Set: 8 crystals of the Cu3Au type that contain platinum. Quantities: densities of states near the Fermi level. Source: PBEsol calculations in FLEUR MaX-R8.1. Before these calculations, the geometries were relaxed with PBE. The column of mean atomic mass needs no calculation. The formula fixes it.

\begin{tabular}{lrr}
\hline
crystal & mean atomic mass (u) & DOS within 0.2 eV of the Fermi level (states/eV per atom) \\
\hline
Pd3Pt & 129 & 1.99 \\
AuPt3 & 196 & 1.10 \\
Fe3Pt & 91 & 1.13 \\
Pt3Sn & 176 & 0.30 \\
NiPt3 & 161 & 1.68 \\
FePt3 & 160 & 1.13 \\
Cu3Pt & 96 & 0.45 \\
MnPt3 & 160 & 0.82 \\
\hline
\end{tabular}

Sorting by density of states near the Fermi level does not sort the mean atomic mass in any clear way. The density of states near the Fermi level spans from 0.30 states/eV per atom for Pt3Sn to 1.99 states/eV per atom for Pd3Pt.